Surface energy and ionisation energy for a set of films with (010) faces

The table lists the surface energy and ionisation energy of 11 films with (010) faces, calculated with r2SCAN in VASP 6.6.1.

| crystal | crystal structure | film | surface energy (J/m²) | ionisation energy (eV) |
|---|---|---|---|---|
| GaIn2Sb3(010) | Imm2 | 6.8 Å | 0.512 | 4.68 |
| In2O3(010) | Pbcn | 8.3 Å | 1.570 | 6.52 |
| LiHC2O2(010) | P-1 | 14.1 Å | 0.342 | 6.61 |
| GaIn4Sb3As2(010) | Cm | 8.9 Å | 0.441 | 4.89 |
| AlGaIn2P4(010) | Cm | 6.0 Å | 0.872 | 5.63 |
| BaCSNCl(010) | P2_1/m | 7.0 Å | 0.344 | 5.64 |
| Cu2SnS3(010) | Cc | 11.6 Å | 0.505 | 5.00 |
| ScTaO4(010) | P-1 | 10.2 Å | 2.089 | 3.79 |
| Al2GaInN4(010) | Cm | 4.8 Å | 2.027 | 5.44 |
| BaSnS2(010) | P2_1/c | 12.5 Å | 0.249 | 4.03 |
| Cd3Te2Se(010) | Imm2 | 13.5 Å | 0.262 | 5.62 |

No consistent pattern links the ionisation energy to the surface energy in these data. Among these crystals, the surface energy is highest for ScTaO4(010) and lowest for BaSnS2(010), at 2.089 J/m² and 0.249 J/m² respectively.